**Computed values of density of states near the Fermi level and work function in films with (11-20) faces that contain nitrogen**

This table covers 19 films with (11-20) faces that contain nitrogen. For each crystal it gives density of states near the Fermi level and work function. The values come from PBE calculations run in CP2K. The calculations start from structures that had already been relaxed with PBEsol.

```
crystal,crystal structure,film,DOS within 0.2 eV of the Fermi level (states/eV per atom),work function (eV)
ZrNbCN(11-20),R3m,9.6 Å,0.31,3.3
ZrTi2NbN4(11-20),R3m,6.1 Å,0.52,3.1
ZrTiN2(11-20),P-6m2,7.6 Å,0.54,3.5
HfTiN2(11-20),P-6m2,9.1 Å,0.58,3.7
TiMoN2(11-20),P-6m2,5.7 Å,0.72,4.0
TaN(11-20),WC type,8.8 Å,0.50,4.5
Hf4C3N(11-20),R-3m,8.1 Å,0.28,3.5
Nb2CN(11-20),P3m1,9.8 Å,0.56,3.9
TiN(11-20),WC type,10.1 Å,0.65,3.5
MoN(11-20),P6_3/mmc,5.7 Å,0.57,4.0
ZrHfCN(11-20),R3m,6.5 Å,0.47,3.3
HfWN2(11-20),P-6m2,4.4 Å,0.76,4.0
Al2CuSiN4(11-20),P-6m2,4.7 Å,0.30,4.9
WMo2N3(11-20),P-6m2,4.3 Å,0.64,4.2
Ti4C3N(11-20),R-3m,6.0 Å,0.46,3.4
WMoN2(11-20),P-6m2,8.5 Å,0.50,4.4
Ti2NO(11-20),R-3m,9.0 Å,0.69,3.0
Al3AsN2(11-20),P3m1,9.8 Å,0.06,3.7
ZrTaNb2N4(11-20),P3m1,7.5 Å,0.62,3.8
```

No clear tendency links the density of states near the Fermi level to the work function in these data. For HfWN2(11-20), the density of states near the Fermi level is 0.76 states/eV per atom. No other crystal in the table reaches this value. At the other end, Al3AsN2(11-20) has the lowest density of states near the Fermi level, 0.06 states/eV per atom.